# Calculated defect formation energy, outward shift of the neighbours and maximum shift of a host atom for magnesium vacancies

UPET 0.3.1 calculations at the PET-OMat-S+D3(BJ) level gave the defect formation energy, outward shift of the neighbours and maximum shift of a host atom of the 15 magnesium vacancies listed here.

```
crystal	crystal structure	defect	defect formation energy (eV)	mean outward shift of neighbours (Å)	max. shift of a host atom (Å)
MgHgTe2	R3m	Mg vacancy, cell of 27 atoms	3.070	-0.328	0.45
MgZn2Te3	Imm2	Mg vacancy, cell of 29 atoms	3.130	-0.302	0.39
Mg2SeS	P-4m2	Mg vacancy, cell of 31 atoms	5.303	-0.273	0.72
MgHgI4	P2_1/m	Mg vacancy, cell of 23 atoms	3.956	-0.267	1.68
Mg2Cd3Te3Se2	Cm	Mg vacancy (next to 3 Se and 1 Te), cell of 29 atoms	3.933	-0.203	0.40
CaMg2I6	–	Mg vacancy, sheet, cell of 26 atoms	4.620	-0.098	1.97
MgGeN2	P3m1	Mg vacancy, cell of 35 atoms	6.393	0.011	0.08
LiMgAs	half-Heusler	Mg vacancy, cell of 47 atoms	3.591	0.021	0.19
Mg2GeSnO6	R3	Mg vacancy (site 1 of 2), cell of 39 atoms	8.861	0.099	0.22
Mg2HfGeO6	R3	Mg vacancy (site 2 of 2), cell of 39 atoms	8.714	0.113	0.32
MgF2	P4_2/mnm	Mg vacancy, +1.5% biaxial strain in the (001) plane, cell of 23 atoms	12.873	0.155	0.16
Mg2Zn3CdO6	R3	Mg vacancy (site 2 of 2), cell of 23 atoms	8.674	0.178	0.18
Mg3ZnO4	P-42m	Mg vacancy (site 2 of 2), −1% biaxial strain in the (001) plane, cell of 31 atoms	8.628	0.190	0.20
Mg3Zn2CdO6	P3m1	Mg vacancy (site 1 of 3), cell of 35 atoms	8.685	0.192	0.29
MgZnCdO3	P3m1	Mg vacancy, cell of 23 atoms	8.458	0.216	0.30
```

The Mg vacancy in MgZnCdO3 has the largest outward shift of the neighbours in the table (0.216 Å), and the Mg vacancy in MgHgTe2 has the smallest (-0.328 Å). Outward shift of the neighbours and defect formation energy mostly rise together here. One exception: the Mg vacancy in MgZnCdO3 has a larger outward shift of the neighbours than the Mg vacancy in Mg2GeSnO6 (0.216 Å against 0.099 Å), while its defect formation energy is lower (8.458 eV against 8.861 eV).

The defects are neutral, and their energies are for atoms exchanged with the pure elements.